Calculated work function and density of states near the Fermi level for films with (010) faces that contain molybdenum

This page collects the calculated work function and density of states near the Fermi level of 11 films with (010) faces that contain molybdenum, obtained with PBE in VASP.

```
crystal         crystal structure                    film  work function (eV)  DOS within 0.2 eV of the Fermi level (states/eV per atom)
ZrHf2MoC4(010)               C2/m                   6.5 Å                 3.6                                                       0.40
WMoSi4(010)                  Cmmm                   7.9 Å                 4.4                                                       0.49
WMo2(010)                    Fmmm                   4.5 Å                 4.5                                                       1.04
TiNb2Mo(010)                    –  9 Å, Ti at the surface                 4.5                                                       1.43
NbMo(010)                    Cmmm                  11.5 Å                 4.5                                                       0.86
TaMo4(010)                   Fmmm                   4.5 Å                 4.5                                                       1.10
NbWMo(010)                   Fmm2                  11.4 Å                 4.5                                                       0.83
TaWMo(010)                   Cmmm                  13.5 Å                 4.6                                                       0.65
TiMo(010)                    Cmmm                  21.0 Å                 4.6                                                       1.22
TiMoP2(010)                  Imm2                   9.9 Å                 4.6                                                       0.53
W4Mo(010)                    Fmmm                   9.0 Å                 4.8                                                       0.81
```

The work function says little about the density of states near the Fermi level in this set of crystals. Crystals that contain titanium (3 in the table) average 1.06 states/eV per atom in density of states near the Fermi level, the rest 0.77 states/eV per atom.